Below you'll find the longitudinal speed of sound and maximum zone-centre phonon frequency without LO shift of 17 crystals that contain silicon. Everything was calculated in UPET at the PET-OMat-S level.

```
crystal	structure	longitudinal speed of sound (km/s)	max. phonon at Γ, no LO shift (cm⁻¹)
Hf2PdPtSiGe	Pmm2	4.58	276.75
NiCuSi	half-Heusler	5.13	306.56
ZnCuAgSiTe4	I-4	3.61	327.26
CoPtSi	half-Heusler	5.00	367.17
PdIrSi	P-62m	4.70	377.99
TiPt7Si5Ge3	Pm	4.23	380.02
Co3Ni2Si10	Immm	6.80	387.30
Ta3VSi4	Pmmm	5.07	401.37
Ni3PdSi4	Pm	6.14	404.11
HfNi2PtSi4	Pm	4.92	412.33
TiMoSi2	P-6m2	6.90	421.20
W2Mo2Si7Ge	P4mm	7.01	428.36
NiRuSi2	Pmc2_1	6.87	431.97
CaSi6	Cmcm	6.88	442.35
Ti3VSi8	Amm2	7.90	455.11
Si14GeC	P-4m2	8.15	611.64
TiNbSiC	R3m	6.46	632.12
```

- In most cases, a crystal with a higher longitudinal speed of sound also has a higher maximum zone-centre phonon frequency without LO shift.
- It doesn't hold for W2Mo2Si7Ge compared with TiNbSiC. Its longitudinal speed of sound is higher (7.01 km/s against 6.46 km/s), yet its maximum zone-centre phonon frequency without LO shift, at 428.36 cm⁻¹, is lower than that of TiNbSiC, at 632.12 cm⁻¹.
- If you split off the 4 crystals that contain platinum, their average longitudinal speed of sound is 4.68 km/s, compared with 6.28 km/s for the others.
- Of all the crystals listed, Si14GeC comes out with the highest longitudinal speed of sound, 8.15 km/s, while ZnCuAgSiTe4 has the lowest, 3.61 km/s.